Net spin moments per atom for a set of crystals that contain titanium

The values below are calculated, not measured. They give the net spin moments per atom of 8 crystals that contain titanium, from r2SCAN runs in VASP 6.6.1. The crystal structures were relaxed beforehand with PBE. Unlike the other columns, the mean atomic mass follows directly from the formula.

```
crystal   structure  mean atomic mass (u)  net moment per atom (μB)
TiFeO3          R3c                  30.3                     0.800
TiNiO3          R-3                  30.9                     0.400
ZrTiCrN3       P3m1                  38.9                     0.385
TiNbV2O8       Cmmm                  30.9                     0.250
ScTiO3         R-3c                  28.2                     0.200
TiVO4          Pmmm                  27.1                     0.167
Ti3VO8        P-4m2                  26.9                     0.083
TiVW2O10       Pmm2                  44.7                     0.050
```

The net spin moment per atom is largest for TiFeO3 (0.800 μB) and smallest for TiVW2O10 (0.050 μB). No clear pattern connects the net spin moment per atom with the mean atomic mass in this table.

Some of these crystals exist only on paper. Calculations like these do not show which ones can be made.